### Volume per atom, band gap and formation energy for a set of crystals of space group Fm-3m

The table below lists the volume per atom, band gap and formation energy of 7 crystals of space group Fm-3m, calculated with MS2 in GPAW.

\begin{tabular}{lrrr}
\hline
crystal & volume per atom (Å³) & band gap (eV) & formation energy (eV/atom) \\
\hline
AlRe3 & 14.25 & 0.00 & 0.0222 \\
V3Al & 13.72 & 0.00 & -0.1277 \\
Ag2SiF6 & 12.64 & 2.45 & -2.0245 \\
K2SiF6 & 14.63 & 8.09 & -3.0462 \\
Rb2SiF6 & 16.77 & 7.83 & -3.0554 \\
Cs2SiF6 & 19.59 & 7.75 & -3.0697 \\
BaSrHf2O6 & 14.28 & 3.91 & -3.3811 \\
\hline
\end{tabular}

Of all entries, Cs2SiF6 has the largest volume per atom, at 19.59 Å³, while Ag2SiF6 has the smallest volume per atom, at 12.64 Å³. Where a crystal has a larger volume per atom than another, its band gap is in most cases larger as well.

Exceptions exist, such as Cs2SiF6 compared with K2SiF6. The volume per atom of Cs2SiF6 (19.59 Å³) is larger than that of K2SiF6 (14.63 Å³), but its band gap (7.75 eV) is smaller than 8.09 eV. A steady increase in volume per atom is seen when one element is replaced by the next one down its group: K2SiF6 14.63 Å³, Rb2SiF6 16.77 Å³, Cs2SiF6 19.59 Å³.